Calculated work function and density of states near the Fermi level for 10 films with (11-20) faces. Method HSE06, program unnamed. Geometry from a prior relaxation with r2SCAN.

```
crystal           crystal structure    film  work function (eV)  DOS within 0.2 eV of the Fermi level (states/eV per atom)
SrPt2Si(11-20)               P6_222  10.3 Å               3.688                                                      0.251
VGe2(11-20)                  P6_222   6.3 Å               4.094                                                      0.321
Zr3NbC2N2(11-20)               R-3m   6.4 Å               3.184                                                      0.357
Ta2N(11-20)                   P-31m   7.9 Å               3.926                                                      0.382
V3Al2WC2(11-20)                P3m1   5.8 Å               3.926                                                      0.416
BaPdAs(11-20)                 P-6m2   6.5 Å               2.913                                                      0.441
Ti2GaC(11-20)              P6_3/mmc   4.6 Å               3.636                                                      0.442
Zr2S(11-20)               CdI2 type  10.6 Å               3.208                                                      0.471
ScTe(11-20)               NiAs type  14.1 Å               3.256                                                      0.508
V6Mo(11-20)                     R-3  11.1 Å               4.141                                                      0.967
```

Range of density of states near the Fermi level: from 0.251 states/eV per atom for SrPt2Si(11-20) to 0.967 states/eV per atom for V6Mo(11-20). Density of states near the Fermi level and work function show no consistent trend here.